**Results for crystals that contain indium: mean nearest-neighbour distance, band gap and basal-plane lattice thermal conductivity at 300 K**

For 9 crystals that contain indium, the mean nearest-neighbour distance, band gap and basal-plane lattice thermal conductivity at 300 K were calculated with r2SCAN, using the unnamed code. The results are given in the table below.

```
crystal            mean nearest-neighbour distance (Å)  band gap (eV)  basal-plane lattice thermal conductivity at 300 K (W/(m K))
AlIn2Sb2As (P3m1)                               2.6446          0.000                                                         14.2
InN (R3m)                                       2.1633          0.000                                                         88.4
GaIn2N3 (I-4m2)                                 2.0665          0.325                                                         78.1
In2AsP (I-42d)                                  2.5828          0.544                                                         38.4
AlIn5As3P3 (P3m1)                               2.5443          0.792                                                         26.6
Zn2InCuS4 (I-42m)                               2.3350          1.194                                                         13.1
Al3In2As2P3 (R3m)                               2.4322          1.243                                                         29.7
Sc3GaInN5 (R3m)                                 2.2249          1.500                                                          8.3
ScGaIn2O6 (P-6m2)                               2.0324          2.509                                                         14.1
```

The basal-plane lattice thermal conductivity at 300 K and the band gap mostly move in opposite directions. A crystal with a higher basal-plane lattice thermal conductivity at 300 K usually has a smaller band gap. Comparing In2AsP with AlIn2Sb2As shows an exception. The basal-plane lattice thermal conductivity at 300 K of In2AsP is higher (38.4 W/(m K) against 14.2 W/(m K)), while its band gap is larger (0.544 eV against 0.000 eV).

Of the crystals in the table, InN has the highest basal-plane lattice thermal conductivity at 300 K, at 88.4 W/(m K), and Sc3GaInN5 has the lowest, at 8.3 W/(m K). Taking the 3 crystals that contain nitrogen as one group, their mean basal-plane lattice thermal conductivity at 300 K is 58.3 W/(m K). The remaining crystals have a mean of 22.7 W/(m K).